# Crystals that contain molybdenum: Poisson's ratio and Young's modulus

We ran SevenNet-0 in SevenNet on 10 crystals that contain molybdenum. What came out is the Poisson's ratio and Young's modulus you see in the table. Everything is calculated except the mean atomic mass. That one you read off the formula.

| crystal | structure | Poisson's ratio | mean atomic mass (u) | Young's modulus (GPa) |
|---|---|---|---|---|
| MoC | WC type | 0.329 | 54 | 361 |
| VW2MoC4 | Pmm2 | 0.335 | 70 | 347 |
| TiMoN2 | R-3m | 0.400 | 43 | 259 |
| TaMnMoP3 | R3 | 0.348 | 71 | 148 |
| TiNiWMo | F-43m | 0.400 | 97 | 132 |
| W2MoSi6 | C222 | 0.407 | 70 | 116 |
| WMo2Si6 | C222 | 0.408 | 60 | 109 |
| TaCo3Ru3Mo | P-4m2 | 0.428 | 95 | 94 |
| TiNbRhMo | F-43m | 0.435 | 85 | 81 |
| BeMoO4 | I-4 | 0.359 | 28 | 62 |

The Poisson's ratio runs from 0.329 for MoC up to 0.435 for TiNbRhMo. Now compare the Young's modulus with the Poisson's ratio. A higher Young's modulus mostly comes with a lower Poisson's ratio. But look at W2MoSi6 and BeMoO4. W2MoSi6 has the higher Young's modulus, 116 GPa against 62 GPa. Yet its Poisson's ratio is higher: 0.407 against 0.359. Split the table. The 3 crystals that contain titanium have a mean Poisson's ratio of 0.412. The others have 0.373.